### Table of effective hole mass, band gap and effective electron mass for crystals of three elements

Listed here are 15 crystals of three elements with their effective hole mass, band gap and effective electron mass. These are calculated values, obtained with PBEsol in CP2K, not measurements. All structures were first relaxed with r2SCAN. Only then were the listed properties calculated, with a different method.

| crystal | hole mass (mₑ) | band gap (eV) | electron mass (mₑ) |
|---|---|---|---|
| Zn3HgS4 (P3m1) | 0.4 | 0.72 | 0.1 |
| ZrGe2O6 (Immm) | 1.6 | 0.73 | 0.2 |
| Ag2SO4 (Fddd) | 1.2 | 1.06 | 0.5 |
| ZnAu2O4 (I4_1/a) | 0.7 | 1.27 | 1.3 |
| SiSn3O8 (P2/m) | 1.6 | 1.27 | 0.2 |
| SrAg2O2 (I4_1/amd) | 0.5 | 1.32 | 0.9 |
| TiGeO4 (P2_1/c) | 1.7 | 1.39 | 1.2 |
| Hf3Ge3N8 (P-6) | 1.3 | 1.52 | 0.3 |
| Zn2CdS3 (Cmc2_1) | 0.4 | 1.56 | 0.1 |
| HfSnO4 (R-3m) | 1.0 | 2.25 | 0.3 |
| HfCdO3 (C2/m) | 1.5 | 2.48 | 0.4 |
| LuYO3 (R-3c) | 0.9 | 2.90 | 0.4 |
| SiGeO4 (I4_1md) | 1.3 | 2.96 | 0.3 |
| SrMgO2 (Cmcm) | 1.1 | 3.46 | 0.3 |
| ZrHf3O8 (P2/m) | 1.8 | 3.67 | 0.9 |

In this table the effective hole mass and the effective electron mass show no clear relation to each other.